The table below lists the calculated effective hole mass, effective electron mass and minimum direct gap of 20 crystals of space group Cm, obtained with r2SCAN+D3(BJ) in VASP. The mean atomic mass in the table requires no calculation, since it follows from the formula.

| crystal | hole mass (mₑ) | mean atomic mass (u) | electron mass (mₑ) | minimum direct gap (eV) |
|---|---|---|---|---|
| AlB4P2N3 | 0.528 | 17 | 0.52 | 1.958 |
| Al2SeS | 0.513 | 41 | 0.48 | 2.716 |
| Ga2SeS | 0.362 | 63 | 0.32 | 2.143 |
| Mo3TeSeS4 | 0.911 | 69 | 0.64 | 1.511 |
| Ga4In2Se3S3 | 0.375 | 70 | 0.19 | 1.409 |
| Mo4TeSe4S3 | 0.996 | 77 | 0.68 | 1.138 |
| Ga3In3Se4S2 | 0.341 | 78 | 0.17 | 1.174 |
| In2SeS | 0.376 | 85 | 0.29 | 1.822 |
| ZrHf3Se3S5 | 0.306 | 85 | 0.59 | 0.968 |
| GaIn3Se3S | 0.296 | 85 | 0.15 | 0.950 |
| Ga2TeSe | 0.444 | 87 | 0.22 | 1.414 |
| In6TeSe2S3 | 0.282 | 89 | 0.15 | 0.973 |
| Ga3In3TeSe5 | 0.256 | 90 | 0.13 | 0.980 |
| In8TeSe6S | 0.233 | 97 | 0.12 | 0.825 |
| ScSb3Te2Se4 | 0.841 | 98 | 0.25 | 1.001 |
| W4Se5O3 | 0.751 | 98 | 0.50 | 1.153 |
| Ga3In3Te4Se2 | 0.405 | 102 | 0.25 | 0.869 |
| Sb6Te4Se4S | 0.257 | 106 | 0.19 | 0.372 |
| In2TeSe | 0.199 | 109 | 0.12 | 0.691 |
| Bi2As4Te8Se | 0.209 | 121 | 0.09 | 0.500 |

Of all entries, Mo4TeSe4S3 shows the largest effective electron mass, 0.68 mₑ, and Bi2As4Te8Se the smallest, 0.09 mₑ. There is a general trend for the effective hole mass to be larger where the effective electron mass is larger. Still, there are departures from the trend, such as ZrHf3Se3S5 and ScSb3Te2Se4. Here ZrHf3Se3S5 has the larger effective electron mass, at 0.59 mₑ against 0.25 mₑ, while its effective hole mass is smaller, at 0.306 mₑ against 0.841 mₑ. We see a further exception when comparing Ga2SeS with Ga2TeSe. The effective electron mass is larger for Ga2SeS than for Ga2TeSe (0.32 mₑ and 0.22 mₑ), whereas the effective hole mass of Ga2SeS, 0.362 mₑ, is smaller than the 0.444 mₑ of Ga2TeSe. When a single element is replaced by the next heavier member of its group, the effective electron mass decreases each time (Al2SeS 0.48 mₑ, Ga2SeS 0.32 mₑ, In2SeS 0.29 mₑ).